Calculations with PBEsol in Quantum ESPRESSO 7.5 yield the Young's modulus, lattice parameter a and longitudinal speed of sound for 7 crystals with the Heusler structure. These values make up the table.

| crystal | Young's modulus (GPa) | a (Å) | longitudinal speed of sound (km/s) |
|---|---|---|---|
| Ti2FeCo | 206.97 | 5.86 | 6.55 |
| Mg2AuAs | 89.45 | 6.64 | 4.09 |
| Y2ZnHg | 81.87 | 7.20 | 3.79 |
| Ga2CoRu | 256.96 | 5.84 | 5.91 |
| NbGaFe2 | 315.67 | 5.84 | 6.62 |
| VGaFe2 | 341.79 | 5.64 | 7.06 |
| Al2CoCu | 183.74 | 5.77 | 6.48 |

Of all crystals in the table, VGaFe2 has the highest Young's modulus, at 341.79 GPa. The lowest Young's modulus belongs to Y2ZnHg, at 81.87 GPa. Where the longitudinal speed of sound is higher, the Young's modulus is usually higher too. The tendency does not hold for Ti2FeCo and Ga2CoRu. Although the longitudinal speed of sound is higher for Ti2FeCo, at 6.55 km/s compared with 5.91 km/s, its Young's modulus of 206.97 GPa is lower than the 256.96 GPa of Ga2CoRu. For the 3 crystals that contain gallium, the mean Young's modulus is 304.81 GPa. It is 140.51 GPa for all other crystals.